The table below lists the density of states near the Fermi level and mean nearest-neighbour distance of 15 crystals of space group P4/nmm, all calculated with vdW-DF-cx in SIESTA 5.4.2.

| crystal | DOS within 0.2 eV of the Fermi level (states/eV per atom) | mean nearest-neighbour distance (Å) |
|---|---|---|
| TiAl | 0.93 | 2.8211 |
| CuGeO2 | 0.30 | 1.9784 |
| Cd2TeSe | 0.34 | 2.8317 |
| NbCrN | 0.38 | 2.0597 |
| NaAlSi | 0.13 | 2.7658 |
| CsCdSb | 0.09 | 3.2390 |
| ZrCuPb2 | 0.53 | 2.8856 |
| AgPt | 0.87 | 2.7794 |
| ZrPdPb2 | 0.48 | 2.9459 |
| ZrAuPb2 | 0.60 | 3.0451 |
| HfSiTe | 0.20 | 2.7661 |
| LiZrPb2 | 0.57 | 2.9490 |
| PtRu | 0.87 | 2.6516 |
| LaFeSi | 0.92 | 2.5479 |
| CuSe | 0.71 | 2.4643 |

- The density of states near the Fermi level ranges from 0.09 states/eV per atom for CsCdSb up to 0.93 states/eV per atom for TiAl.
- The mean nearest-neighbour distance and the density of states near the Fermi level seem to vary independently in this set of crystals, with no clear pattern linking them.
- Although the mean nearest-neighbour distance is almost equal for AgPt (2.7794 Å) and HfSiTe (2.7661 Å), their density of states near the Fermi level differs clearly, 0.87 states/eV per atom against 0.20 states/eV per atom.